# Calculated work function and density of states near the Fermi level for films that contain titanium

Listed below are 7 films that contain titanium with their work function and density of states near the Fermi level, all calculated in GPAW with local orbitals with LDA. The geometries used here had been relaxed with PBEsol.

| crystal | film | work function (eV) | DOS within 0.2 eV of the Fermi level (states/eV per atom) |
|---|---|---|---|
| HfTiSi2(100) | 7 Å, Hf at the surface | 3.9 | 0.507 |
| TiNbSi4(0001) | 9 Å, Ti at the surface | 4.1 | 0.768 |
| ZrTiSi2(100) | 7 Å, Zr at the surface | 3.8 | 0.521 |
| TiTaSi2(010) | 8 Å, Ta at the surface | 4.2 | 0.706 |
| TiVSi2(100) | 7 Å, V at the surface | 4.3 | 0.920 |
| TiSi(100) | 7 Å, Ti at the surface | 4.1 | 0.685 |
| TiNbSi2(010) | 8 Å, Nb at the surface | 4.1 | 0.806 |

The work function ranges from 3.8 eV for ZrTiSi2(100) to 4.3 eV for TiVSi2(100). Where the density of states near the Fermi level is higher, the work function is usually larger as well. Compared with TiTaSi2(010), TiNbSi2(010) has the higher density of states near the Fermi level (0.806 states/eV per atom against 0.706 states/eV per atom) and still the smaller work function (4.1 eV against 4.2 eV).